r2SCAN calculations in the unnamed plane-wave code gave the density, effective electron mass and band gap listed here for 11 crystals of space group P1. The mean atomic mass needed no calculation beyond the formula.

```
crystal	density (g/cm³)	electron mass (mₑ)	band gap (eV)	mean atomic mass (u)
Zn2HgTe3	7.109	0.1	0.50	119.0
ZnCd4HgSe5S	5.799	0.1	0.89	95.2
CsK3Tl4O4	6.221	0.4	1.60	94.3
Ga2CuAgTeSe3	5.686	0.1	0.58	84.4
AlIn5SbAs3P2	5.075	0.1	0.56	84.1
GaAg2BTeSe3	5.922	0.1	1.25	82.6
GaIn5As2P4	4.957	0.1	0.78	76.5
YGa9In2N12	6.146	0.2	1.71	46.4
Y2Ga9InN12	5.917	0.2	1.80	45.3
TiSiGeSnO8	2.990	0.9	3.98	32.9
YAl6InO12	4.298	0.4	4.36	27.9
```

The band gap ranged from 0.50 eV for Zn2HgTe3 to 4.36 eV for YAl6InO12. A tendency showed between band gap and effective electron mass: the two mostly rose together.

The comparison of Y2Ga9InN12 with CsK3Tl4O4 ran the other way. With 1.80 eV against 1.60 eV, Y2Ga9InN12 had the larger band gap, yet its effective electron mass of 0.2 mₑ was smaller than the 0.4 mₑ of CsK3Tl4O4. The 3 crystals that contain oxygen had a mean band gap of 3.31 eV, the others one of 1.01 eV.